Change in volume per atom and distance to the site's neighbours for a set of point defects in crystals that contain nitrogen

Calculations with PET-OMat-S in UPET give the change in volume per atom and distance to the site's neighbours for each of the 15 point defects in crystals that contain nitrogen in the table.

```
crystal	crystal structure	defect	change in volume (%)	mean distance to neighbours (Å)
Sn3N4	P6_3/m	Al-doped, cell of 28 atoms	-2.40	1.9018
WMo7N8	P-6m2	12.5% B	1.41	2.2339
TaNb4N5	P-6m2	C-doped, cell of 40 atoms	0.26	2.2415
VCrWN3	P3m1	8.33% C	-0.40	2.1137
WMoN2	Pmm2	25% Sb	6.48	2.4451
Ge3Sn3N8	C2	Sb-doped, cell of 28 atoms	2.65	2.0198
Al2Ga3InN6	Cm	C-doped, cell of 36 atoms	1.13	1.9436
Hf2Ti5N7	C2/m	Bi-doped, cell of 28 atoms	4.66	2.3729
TaNbN2	P-6m2	Bi-doped, cell of 36 atoms	2.51	2.4164
Ta2NbN3	P3	W-doped, cell of 36 atoms	-0.34	2.0313
NbN	NiAs type	5.56% P	2.63	2.3816
MgGeN2	Pna2_1	6.25% C	1.15	2.0199
Sc3GaN4	P4/mmm	25% Si	23.30	2.8511
Al2GaN3	P3m1	S-doped, cell of 24 atoms	5.00	2.2221
AlBN2	P3m1	12.5% C, −1% biaxial strain in the (0001) plane	0.54	1.7752
```

With 2.8511 Å, the distance to the site's neighbours of Sc3GaN4 with 25% Si is the largest in the table. The distance to the site's neighbours of AlBN2 with 12.5% C, 1.7752 Å, is the smallest. On the whole, the distance to the site's neighbours and the change in volume per atom rise together: where the distance to the site's neighbours is larger, the change in volume per atom is mostly larger too. An exception can be seen in C-doped TaNb4N5 and Sb-doped Ge3Sn3N8. With a distance to the site's neighbours of 2.2415 Å against 2.0198 Å, C-doped TaNb4N5 has the larger distance to the site's neighbours, and still its change in volume per atom is smaller: 0.26 % against 2.65 % for Sb-doped Ge3Sn3N8. Another case is VCrWN3 with 8.33% C against C-doped Al2Ga3InN6. With 2.1137 Å, VCrWN3 with 8.33% C has a larger distance to the site's neighbours than C-doped Al2Ga3InN6, which has 1.9436 Å. Even so, the change in volume per atom of VCrWN3 with 8.33% C, -0.40 %, is smaller than that of C-doped Al2Ga3InN6, 1.13 %. If we take only the 3 crystals that contain aluminium, the mean distance to the site's neighbours is 1.9803 Å. The crystals outside this group give a mean of 2.2524 Å.